Results for crystals that contain magnesium: effective electron mass and band gap

Using GPAW at the PBE level, we calculated the effective electron mass and band gap of 8 crystals that contain magnesium. The table summarizes the results. These calculations start from structures relaxed with PBEsol. Unlike the other columns, the mean atomic mass comes directly from the formula, not from the calculations.

```json
[
  {"crystal": "MgCd2Te3 (Imm2)", "electron mass (mₑ)": 0.1, "band gap (eV)": 1.302, "mean atomic mass (u)": 105},
  {"crystal": "MgHgSnSe2S2 (C2)", "electron mass (mₑ)": 0.2, "band gap (eV)": 1.296, "mean atomic mass (u)": 81},
  {"crystal": "Mg3Zn6Cd3Se11S (P31m)", "electron mass (mₑ)": 0.1, "band gap (eV)": 1.008, "mean atomic mass (u)": 71},
  {"crystal": "MgIr2O4 (spinel)", "electron mass (mₑ)": 0.5, "band gap (eV)": 1.141, "mean atomic mass (u)": 68},
  {"crystal": "Mg4TeSe2S (P3m1)", "electron mass (mₑ)": 0.2, "band gap (eV)": 1.676, "mean atomic mass (u)": 52},
  {"crystal": "MgZnIn4O8 (F-43m)", "electron mass (mₑ)": 0.2, "band gap (eV)": 1.663, "mean atomic mass (u)": 48},
  {"crystal": "MgZnSn2O6 (R3)", "electron mass (mₑ)": 0.2, "band gap (eV)": 2.037, "mean atomic mass (u)": 42},
  {"crystal": "Mg2ZrHfO6 (P4/mmm)", "electron mass (mₑ)": 0.2, "band gap (eV)": 0.790, "mean atomic mass (u)": 41}
]
```

No consistent trend connects the mean atomic mass with the band gap here. At the extremes of band gap lie MgZnSn2O6, with 2.037 eV, and Mg2ZrHfO6, with 0.790 eV.

The band gaps given here, computed with PBE, are expected to lie below measured values.